Table of outward shift of the neighbours, gap between filled and empty levels and maximum shift of a host atom for point defects in crystals that contain magnesium

Here 12 point defects in crystals that contain magnesium are listed with outward shift of the neighbours, gap between filled and empty levels and maximum shift of a host atom. These values were calculated in VASP 6.6.1 with PBEsol.

| crystal | crystal structure | defect | mean outward shift of neighbours (Å) | gap between filled and empty levels (eV) | max. shift of a host atom (Å) |
|---|---|---|---|---|---|
| MgZnHgTe3 | P3m1 | Te-on-Zn antisite, cell of 24 atoms | 0.3 | 0.14 | 0.376 |
| CaMg2Bi2 | P-3m1 | Bi vacancy, cell of 29 atoms | -0.1 | 0.00 | 0.333 |
| Mg3ZnO4 | C2/m | Zn-on-Mg antisite (site 1 of 2), cell of 32 atoms | 0.0 | 2.92 | 0.029 |
| MgZn4O5 | R-3m | O vacancy (site 1 of 3), cell of 39 atoms | 0.0 | 0.25 | 0.125 |
| Mg5ZnS6 | Cmmm | Mg vacancy (site 3 of 3), cell of 23 atoms | 0.1 | 0.00 | 0.261 |
| MgZn5Te2S4 | P3m1 | S vacancy (site 2 of 4), cell of 35 atoms | 0.0 | 0.32 | 0.672 |
| MgMnO2 | C2/m | Mn-on-Mg antisite, cell of 32 atoms | 0.1 | 0.93 | 0.057 |
| MgCd3Te2Se2 | Pm | Mg vacancy, cell of 31 atoms | -0.3 | 0.00 | 0.489 |
| Mg4ZnO5 | R-3m | Zn-on-Mg antisite (site 2 of 2), cell of 40 atoms | 0.0 | 3.26 | 0.027 |
| MgAlInO4 | Imma | Al vacancy, cell of 27 atoms | 0.3 | 0.00 | 0.363 |
| MgZn2S3 | P3m1 | Zn-on-Mg antisite, cell of 24 atoms | -0.1 | 2.17 | 0.105 |
| Mg4ZnCdO6 | P-3m1 | Zn-on-Cd antisite, cell of 48 atoms | -0.1 | 2.36 | 0.102 |

The maximum shift of a host atom is largest for the S vacancy in MgZn5Te2S4 (0.672 Å). It is smallest for the Zn-on-Mg antisite in Mg4ZnO5 (0.027 Å). A larger maximum shift of a host atom mostly goes with a smaller gap between filled and empty levels. This is a tendency, not a strict rule.

Compare the S vacancy in MgZn5Te2S4 with the Mg vacancy in Mg5ZnS6. The maximum shift of a host atom of the S vacancy in MgZn5Te2S4 is larger: 0.672 Å against 0.261 Å. The gap between filled and empty levels of the S vacancy in MgZn5Te2S4 is larger: 0.32 eV against 0.00 eV. The 3 crystals that contain tellurium have a mean maximum shift of a host atom of 0.512 Å. For the others the mean is 0.156 Å.